Calculated density and volume per atom for crystals that contain lead

For 16 crystals that contain lead, the density and volume per atom below were calculated with PBE+D3(BJ) in the unnamed code. The mean atomic mass is not a calculated result but follows from the formula.

```json
[
  {"crystal": "PbTe (CsCl type)", "mean atomic mass (u)": 167, "density (g/cm³)": 9.13, "volume per atom (Å³)": 30.44},
  {"crystal": "PbTe (rock salt)", "mean atomic mass (u)": 167, "density (g/cm³)": 8.21, "volume per atom (Å³)": 33.87},
  {"crystal": "PbSe (rock salt)", "mean atomic mass (u)": 143, "density (g/cm³)": 8.24, "volume per atom (Å³)": 28.85},
  {"crystal": "PbSe (Cmcm)", "mean atomic mass (u)": 143, "density (g/cm³)": 8.47, "volume per atom (Å³)": 28.06},
  {"crystal": "PbSe (I4/mmm)", "mean atomic mass (u)": 143, "density (g/cm³)": 8.23, "volume per atom (Å³)": 28.85},
  {"crystal": "PbS (rock salt)", "mean atomic mass (u)": 120, "density (g/cm³)": 7.60, "volume per atom (Å³)": 26.13},
  {"crystal": "PbS (Cmcm)", "mean atomic mass (u)": 120, "density (g/cm³)": 7.79, "volume per atom (Å³)": 25.50},
  {"crystal": "PbS (R3m)", "mean atomic mass (u)": 120, "density (g/cm³)": 7.61, "volume per atom (Å³)": 26.12},
  {"crystal": "PbO (Pbcm)", "mean atomic mass (u)": 112, "density (g/cm³)": 9.48, "volume per atom (Å³)": 19.54},
  {"crystal": "PbO (Pmmn)", "mean atomic mass (u)": 112, "density (g/cm³)": 9.12, "volume per atom (Å³)": 20.31},
  {"crystal": "PbO (P4/nmm)", "mean atomic mass (u)": 112, "density (g/cm³)": 9.12, "volume per atom (Å³)": 20.32},
  {"crystal": "PbF2 (fluorite)", "mean atomic mass (u)": 82, "density (g/cm³)": 7.68, "volume per atom (Å³)": 17.66},
  {"crystal": "PbO2 (CdI2 type)", "mean atomic mass (u)": 80, "density (g/cm³)": 8.81, "volume per atom (Å³)": 15.02},
  {"crystal": "PbO2 (R-3m)", "mean atomic mass (u)": 80, "density (g/cm³)": 9.57, "volume per atom (Å³)": 13.84},
  {"crystal": "LiPb4O8 (P-4)", "mean atomic mass (u)": 74, "density (g/cm³)": 8.64, "volume per atom (Å³)": 14.25},
  {"crystal": "PbTiO3 (cubic perovskite)", "mean atomic mass (u)": 61, "density (g/cm³)": 8.22, "volume per atom (Å³)": 12.24}
]
```

The density is highest for PbO2 (R-3m) (9.57 g/cm³) and lowest for PbS (rock salt) (7.60 g/cm³). Density and volume per atom show no clear relation in this table.

Density is the mean atomic mass divided by the volume per atom. With mass in u and volume in Å³, multiplying by 1.6605 gives g/cm³. The density averages 7.67 g/cm³ over the 3 crystals that contain sulfur and 8.69 g/cm³ over all others. PbTe (CsCl type) (9.13 g/cm³) and PbO (Pmmn) (9.12 g/cm³) nearly match in density. In volume per atom they differ clearly, 30.44 Å³ against 20.31 Å³.